**Table: minimum direct gaps of crystals of space group P4mm**

The table lists the minimum direct gaps of 7 crystals of space group P4mm, calculated with G0W0@PBE in VASP. Before the present calculations, each structure was relaxed with PBE. The column for mean atomic mass is derived from the formula of each crystal and involves no calculation.

| crystal | minimum direct gap (eV) | mean atomic mass (u) |
|---|---|---|
| PbTiO3 | 4.541 | 60.61 |
| SrHf2PbO6 | 4.208 | 74.78 |
| NaTi2BiO6 | 4.159 | 42.37 |
| RbTaO3 | 4.151 | 62.88 |
| Sr2ZrTiO6 | 4.026 | 41.03 |
| NaHf2BiO6 | 3.854 | 68.49 |
| NaZr2BiO6 | 3.817 | 51.04 |

At 4.541 eV, the minimum direct gap of PbTiO3 is the largest in the set. The minimum direct gap of NaZr2BiO6, 3.817 eV, is the smallest. The data give no clear connection between minimum direct gap and mean atomic mass. For NaTi2BiO6 4.159 eV, NaZr2BiO6 3.817 eV, NaHf2BiO6 3.854 eV, where only one element changes down a group, the minimum direct gap neither rises nor falls consistently.

Calculations of this kind do not show whether all of these crystals can be made. Some of them exist only on paper.